For 10 crystals that contain silver, the band gap, shear modulus and longitudinal speed of sound were calculated with PBE in the unnamed code. The values are given below.

```
crystal       structure  band gap (eV)  shear modulus (GPa)  longitudinal speed of sound (km/s)
Ag2ReTcO8           I-4           2.08                 4.45                                 2.5
KIn2AgSe4           I-4           0.55                 5.35                                 2.8
Ag2Cl         CdI2 type           0.00                12.32                                 3.2
CuAgSn           I4/mmm           0.00                13.69                                 3.2
AgPtSn2           P-3m1           0.00                22.83                                 3.3
Ba2NaCu2AgO4        P-1           1.54                14.69                                 3.4
CaAg          CsCl type           0.00                16.38                                 3.5
Cu3AgO2            R-3m           0.69                 9.80                                 3.6
In2CuAgSe4          I-4           0.00                17.38                                 3.6
Ag2O          CdI2 type           0.00                22.01                                 3.8
```

The shear modulus of AgPtSn2, 22.83 GPa, is the highest shear modulus in the table. At the other end stands Ag2ReTcO8 with 4.45 GPa. A higher shear modulus tends to go with a smaller band gap, though not in every case. Ba2NaCu2AgO4 and KIn2AgSe4 run against this. Ba2NaCu2AgO4 has the higher shear modulus (14.69 GPa against 5.35 GPa), but its band gap, 1.54 eV, is larger than the 0.55 eV of KIn2AgSe4. Band gaps from PBE are, as a rule, smaller than the measured gaps.